We ran PBEsol calculations in GPAW 26.7.0 for 16 films that contain germanium. The table shows the resulting maximum atomic spin moment and mean nearest-neighbour distance.

```
crystal            crystal structure                    film  max. spin moment of an atom (μB)  mean nearest-neighbour distance (Å)
Mn2Co2SiGe(11-20)              P-6m2                   7.9 Å                               2.6                                 2.36
MnGe(001)                      P2_13                   4.7 Å                               2.8                                 2.38
MnCoGe2(100)                    C2/m                   5.5 Å                               3.2                                 2.41
MgMn2GaGe2(100)                    –  8 Å, Ga at the surface                               2.9                                 2.53
FeGe2(101)                    I4/mcm                   9.4 Å                               1.6                                 2.43
TiVNiGe(100)                  Pmn2_1                   6.3 Å                               1.5                                 2.47
Mn2SiGe(100)                    P2_1                   4.6 Å                               2.7                                 2.38
MnAlGe(001)                   P4/nmm                  11.7 Å                               2.0                                 2.56
FeGe(10-10)                   P6/mmm                  15.6 Å                               1.7                                 2.42
CoNiSiGe(110)                   Pmm2                   6.7 Å                               0.2                                 2.32
MgMnGe(100)                        –  8 Å, Mg at the surface                               2.7                                 2.53
MnFeGe2(100)                    P2_1                   4.6 Å                               2.5                                 2.41
Co2Ge(010)                      Pnma                   7.6 Å                               1.3                                 2.35
VGeSn(010)                      Fdd2                   9.0 Å                               1.6                                 2.59
VGe2(0001)                    P6_222                  10.9 Å                               1.2                                 2.53
MgMn2InGe2(100)                    –  8 Å, In at the surface                               2.8                                 2.55
```

Across the table, the maximum atomic spin moment ranges from 0.2 μB for CoNiSiGe(110) to 3.2 μB for MnCoGe2(100). We see no clear link between the mean nearest-neighbour distance and the maximum atomic spin moment here. For the 9 crystals that contain manganese, the maximum atomic spin moment averages 2.7 μB. The remaining crystals average 1.3 μB.